**Calculated mean nearest-neighbour distance, ionisation energy and minimum direct gap for single layers that contain tellurium**

Here are 9 single layers that contain tellurium with their mean nearest-neighbour distance, ionisation energy and minimum direct gap. Every value comes from an HSE06+D3 calculation in VASP.

```
crystal   mean nearest-neighbour distance (Å)  ionisation energy (eV)  minimum direct gap (eV)
SiSbTe3                                  2.58                     5.3                     1.87
ScSiTe3                                  2.55                     5.8                     1.77
GeSbTe3                                  2.65                     5.2                     1.69
YSiTe3                                   2.59                     6.2                     1.85
As2Te2S                                  2.73                     5.2                     1.47
Bi2Te3                                   3.08                     5.7                     1.73
SiTe2                                    2.51                     5.6                     2.24
Sb2Te2Se                                 2.90                     5.3                     1.18
InGeTe3                                  2.63                     5.7                     1.66
```

As the minimum direct gap goes up, the mean nearest-neighbour distance mostly goes down. Compare Bi2Te3 and As2Te2S. The minimum direct gap of Bi2Te3 is larger (1.73 eV against 1.47 eV), but its mean nearest-neighbour distance is larger (3.08 Å against 2.73 Å).